Data for crystals of two elements: formation energy and mean nearest-neighbour distance

I used UPET with PET-OMAD-S to calculate the formation energy and mean nearest-neighbour distance of 13 crystals of two elements. The table collects the results. The mean atomic mass is listed for reference and follows from the formula alone.

| crystal | structure | formation energy (eV/atom) | mean nearest-neighbour distance (Å) | mean atomic mass (u) |
|---|---|---|---|---|
| GaSi | rock salt | 0.240 | 2.5842 | 48.9 |
| HgAs2 | I4_122 | 0.056 | 2.5353 | 116.8 |
| Ag3Au | Fm-3m | 0.003 | 2.7942 | 130.1 |
| NbMo3 | Cmmm | -0.037 | 2.7038 | 95.2 |
| CuPt7 | Fm-3m | -0.071 | 2.7428 | 178.6 |
| NbMo3 | Fm-3m | -0.078 | 2.7371 | 95.2 |
| Cu3S2 | P4mm | -0.156 | 2.2842 | 51.0 |
| Pd4Se | P-42_1c | -0.159 | 2.4521 | 100.9 |
| TiAl | Pnma | -0.366 | 2.7075 | 37.4 |
| TiAl | P4/mmm | -0.407 | 2.7973 | 37.4 |
| PdGe | P2_13 | -0.418 | 2.6332 | 89.5 |
| MgPt | P2_13 | -0.654 | 2.6334 | 109.7 |
| Hf3C2 | R3m | -0.817 | 2.2357 | 111.9 |

No crystal here has a mean nearest-neighbour distance above that of TiAl (P4/mmm) (2.7973 Å) or below that of Hf3C2 (2.2357 Å). In these data the mean nearest-neighbour distance shows no clear dependence on the formation energy.